For 13 crystals that contain hafnium, we calculated the band gap and maximum zone-centre phonon frequency without LO shift. The calculations used LDA and were carried out in VASP 6.6.1.

```
crystal        structure  band gap (eV)  max. phonon at Γ, no LO shift (cm⁻¹)
Sr2HfTiO6           I4/m           2.76                                843.91
ZrHf2Ge3O9        P4/mmm           1.41                                839.26
SrCaHf2O6           Imm2           4.05                                833.58
HfGeO4              Cmmm           1.63                                821.20
HfWC2               R-3m           0.00                                720.12
HfTi2CN2           P-3m1           0.00                                641.33
ZrHfN2            P4/mmm           0.00                                539.27
HfCo2        cubic Laves           0.00                                338.55
HfAl3         Cu3Au type           0.00                                324.40
HfTi2Fe           P4/mmm           0.00                                287.28
HfPtSi      half-Heusler           1.38                                267.55
HfTe             WC type           0.00                                190.58
HfTe2          CdI2 type           0.00                                186.42
```

The band gap and the maximum zone-centre phonon frequency without LO shift mostly move together. A larger band gap usually comes with a higher maximum zone-centre phonon frequency without LO shift. HfPtSi and HfWC2 go against this tendency. HfPtSi has the larger band gap, 1.38 eV against 0.00 eV. Yet its maximum zone-centre phonon frequency without LO shift is lower, 267.55 cm⁻¹ against 720.12 cm⁻¹.

Of all the crystals here, Sr2HfTiO6 has the highest maximum zone-centre phonon frequency without LO shift, at 843.91 cm⁻¹. HfTe2 has the lowest, at 186.42 cm⁻¹. Among the crystals, 4 contain oxygen. Their mean maximum zone-centre phonon frequency without LO shift is 834.49 cm⁻¹, compared with 388.39 cm⁻¹ for the others.